This brief covers 10 point defects in crystals that contain magnesium. The change in volume per atom and distance to the site's neighbours in the table come from my PBEsol calculations in VASP.

```json
[
  {"crystal": "Mg2Ag", "crystal structure": "I4/mmm", "defect": "Sn-doped, cell of 27 atoms", "change in volume (%)": 1.05, "mean distance to neighbours (Å)": 3.185},
  {"crystal": "MgTl", "crystal structure": "CsCl type", "defect": "6.25% Sn", "change in volume (%)": -0.26, "mean distance to neighbours (Å)": 3.127},
  {"crystal": "Mg2CdSnSe4", "crystal structure": "P4/mmm", "defect": "6.25% Cl", "change in volume (%)": 0.39, "mean distance to neighbours (Å)": 2.889},
  {"crystal": "MgPbTeSe", "crystal structure": "R3m", "defect": "25% Au", "change in volume (%)": -1.47, "mean distance to neighbours (Å)": 2.854},
  {"crystal": "Mg4TeS3", "crystal structure": "P3m1", "defect": "Sb-doped, cell of 32 atoms", "change in volume (%)": -0.33, "mean distance to neighbours (Å)": 2.729},
  {"crystal": "Mg3Zn2O5", "crystal structure": "Immm", "defect": "20% As", "change in volume (%)": 27.61, "mean distance to neighbours (Å)": 2.691},
  {"crystal": "MgAg2SnS4", "crystal structure": "I-4", "defect": "Bi-doped, cell of 32 atoms", "change in volume (%)": 1.30, "mean distance to neighbours (Å)": 2.606},
  {"crystal": "MgZnSiO4", "crystal structure": "Imma", "defect": "Au-doped, cell of 28 atoms", "change in volume (%)": 2.26, "mean distance to neighbours (Å)": 2.232},
  {"crystal": "MgZn3O4", "crystal structure": "P3m1", "defect": "Li-doped, cell of 32 atoms", "change in volume (%)": -1.02, "mean distance to neighbours (Å)": 1.976},
  {"crystal": "Mg2Zn3O5", "crystal structure": "Cm", "defect": "Ga-doped, cell of 30 atoms", "change in volume (%)": 0.88, "mean distance to neighbours (Å)": 1.890}
]
```

Sorting by distance to the site's neighbours does not bring the change in volume per atom into any recognisable order. For the 4 entries that contain oxygen, the mean distance to the site's neighbours comes to 2.197 Å. For the others it is 2.898 Å.